The table below holds density, density of states near the Fermi level, mean nearest-neighbour distance and formation energy for 20 crystals of space group P4mm. All values were calculated with PBE using the unnamed code.

| crystal | density (g/cm³) | DOS within 0.2 eV of the Fermi level (states/eV per atom) | mean nearest-neighbour distance (Å) | formation energy (eV/atom) |
|---|---|---|---|---|
| Ti2Pt3Ir3B2 | 14.467 | 0.50 | 2.1958 | -0.4260 |
| Cu3Sn2Bi3 | 9.462 | 0.48 | 2.9734 | 0.2053 |
| Sr2NbPbO6 | 5.912 | 0.18 | 2.1640 | -2.2784 |
| Hf3TiC2N2 | 11.252 | 0.25 | 2.2003 | -1.3305 |
| Hf2Co3Pt3B2 | 14.075 | 0.57 | 2.1780 | -0.5279 |
| NiPtRu3Si5 | 9.036 | 0.25 | 2.5265 | -0.4553 |
| Mn2Fe2Ni5Pt | 9.665 | 1.01 | 2.5321 | -0.0267 |
| LiZnFe2As2 | 6.438 | 0.54 | 2.4184 | -0.2641 |
| HfAlCu2 | 9.086 | 0.51 | 2.6138 | -0.1986 |
| RhBiSO2 | 7.583 | 0.48 | 2.1604 | -0.6176 |
| Y3Ti3Al2C2 | 4.319 | 0.71 | 2.3616 | -0.3639 |
| VPtRu3Si5 | 8.764 | 0.39 | 2.5214 | -0.4533 |
| Zr2V2SiGe | 6.379 | 0.49 | 2.6297 | -0.7245 |
| YbTiWO6 | 7.045 | 0.74 | 1.9494 | -2.7013 |
| Zn2Ni2SbAs | 8.017 | 0.44 | 2.5706 | -0.0981 |
| NiPtIr3Si5 | 12.154 | 0.52 | 2.5669 | -0.2695 |
| Hf2Pt3Ir3B2 | 17.010 | 0.39 | 2.2285 | -0.6101 |
| MnFeCoNi | 7.968 | 0.86 | 2.4752 | -0.0158 |
| Ta3Mo3N4 | 12.560 | 0.34 | 2.1767 | -0.7171 |
| Zr2Pt3Ir3B2 | 15.022 | 0.41 | 2.2343 | -0.6304 |

Range of mean nearest-neighbour distance: from 1.9494 Å for YbTiWO6 to 2.9734 Å for Cu3Sn2Bi3. Crystals with a higher formation energy mostly have a larger mean nearest-neighbour distance as well.

Y3Ti3Al2C2 and Zr2V2SiGe go against the trend. Formation energy: -0.3639 eV/atom and -0.7245 eV/atom. Mean nearest-neighbour distance: 2.3616 Å and 2.6297 Å, so the mean nearest-neighbour distance of Y3Ti3Al2C2 is smaller. Mean nearest-neighbour distance along the group: Ti2Pt3Ir3B2 2.1958 Å, Zr2Pt3Ir3B2 2.2343 Å, Hf2Pt3Ir3B2 2.2285 Å. Not monotonic.